# Lattice parameter a, density and minimum direct gap for a set of crystals with the half-Heusler structure

The table below lists the lattice parameter a, density and minimum direct gap of 8 crystals with the half-Heusler structure, as calculated with revTPSS in VASP. The column of mean atomic masses is derived from the formulas and not from the calculations.

```json
[
  {"crystal": "YPtSb", "a (Å)": 6.547, "density (g/cm³)": 9.605, "mean atomic mass (u)": 135, "minimum direct gap (eV)": 0.47},
  {"crystal": "YPdSb", "a (Å)": 6.533, "density (g/cm³)": 7.554, "mean atomic mass (u)": 106, "minimum direct gap (eV)": 1.08},
  {"crystal": "YNiSb", "a (Å)": 6.284, "density (g/cm³)": 7.211, "mean atomic mass (u)": 90, "minimum direct gap (eV)": 1.24},
  {"crystal": "ZrPtSi", "a (Å)": 6.080, "density (g/cm³)": 9.292, "mean atomic mass (u)": 105, "minimum direct gap (eV)": 1.82},
  {"crystal": "HfPtSi", "a (Å)": 6.038, "density (g/cm³)": 12.117, "mean atomic mass (u)": 134, "minimum direct gap (eV)": 2.08},
  {"crystal": "ZrCoSb", "a (Å)": 6.028, "density (g/cm³)": 8.244, "mean atomic mass (u)": 91, "minimum direct gap (eV)": 1.75},
  {"crystal": "TiPtSi", "a (Å)": 5.847, "density (g/cm³)": 9.004, "mean atomic mass (u)": 90, "minimum direct gap (eV)": 1.82},
  {"crystal": "TiCoSb", "a (Å)": 5.820, "density (g/cm³)": 7.700, "mean atomic mass (u)": 76, "minimum direct gap (eV)": 1.84}
]
```

The minimum direct gap is largest for HfPtSi, which reaches 2.08 eV, and smallest for YPtSb, which has 0.47 eV. A larger minimum direct gap is generally accompanied by a smaller lattice parameter a in this table. One exception is HfPtSi. Its minimum direct gap of 2.08 eV exceeds the 1.82 eV of TiPtSi, while its lattice parameter a, at 6.038 Å, is larger than that of TiPtSi, at 5.847 Å.